## Computed values of minimum direct gaps for crystals that contain carbon

My calculations with PBEsol in GPAW gave the minimum direct gaps of the 14 crystals that contain carbon shown in the table. For the geometry of each crystal I used structures relaxed earlier with PBE. Unlike the other columns, the mean atomic mass comes from the formula and not from the calculations.

```
crystal            minimum direct gap (eV)  mean atomic mass (u)
SiCO4 (R-3m)                          5.75                    17
Si3CO8 (Fmm2)                         5.44                    19
CaCO3 (Ama2)                          4.85                    20
SiC (zinc blende)                     4.43                    20
BaCSNCl (P2_1/m)                      4.11                    46
MgC2 (I4/mmm)                         3.61                    16
NaC (I4_1/acd)                        3.49                    18
Si5SnC6 (Cm)                          2.22                    28
Si4SnC5 (P3m1)                        2.11                    29
HfSi4C5 (Cm)                          1.41                    35
Si3C (R3)                             0.74                    24
SnC (P6_3mc)                          0.68                    65
VTlC2 (R3m)                           0.64                    70
ScZnInC2 (P-4m2)                      0.24                    50
```

The minimum direct gap ranges from 0.24 eV for ScZnInC2 to 5.75 eV for SiCO4. In general I found that a larger minimum direct gap goes together with a lower mean atomic mass, but not in every case. I noticed at least one case that does not fit. With 4.11 eV, the minimum direct gap of BaCSNCl is larger than the 0.74 eV of Si3C, but the mean atomic mass of BaCSNCl is higher, at 46 u against 24 u.